This data set lists the mean nearest-neighbour distance and surface energy of 13 films with (100) faces, all calculated with PET-OMAD-S in UPET 0.3.1.

| crystal | crystal structure | film | mean nearest-neighbour distance (Å) | surface energy (J/m²) |
|---|---|---|---|---|
| SiO2(100) | P4_12_12 | 12.7 Å | 1.5904 | 1.96 |
| TiAg(100) | P4/nmm | 7.2 Å | 2.7298 | 1.83 |
| Zr2Au(100) | I4/mmm | 6.6 Å | 2.8530 | 1.79 |
| LaCu2Si2(100) | I4/mmm | 6.2 Å | 2.4917 | 1.36 |
| Al2GaP2N(100) | Imm2 | 7.2 Å | 2.1158 | 0.97 |
| Sc2SeS2(100) | I-4m2 | 9.4 Å | 2.4849 | 0.74 |
| AuRhPb4(100) | I422 | 10.4 Å | 2.8097 | 0.45 |
| LaCuTeO(100) | P4/nmm | 4.2 Å | 2.3991 | 0.40 |
| CuBiTeO(100) | P4/nmm | 8.1 Å | 2.3285 | 0.40 |
| ZnCu2PbS4(100) | I-4 | 8.3 Å | 2.2817 | 0.39 |
| GaIn2As2N(100) | Imm2 | 7.7 Å | 2.1793 | 0.37 |
| MgZn2Te2Se(100) | Imm2 | 6.4 Å | 2.5284 | 0.34 |
| Ba3SrBi2(100) | Immm | 10.6 Å | 3.4876 | 0.30 |

The surface energy ranges from 0.30 J/m² for Ba3SrBi2(100) to 1.96 J/m² for SiO2(100). Comparing the surface energy with the mean nearest-neighbour distance across the table, no clear pattern appears.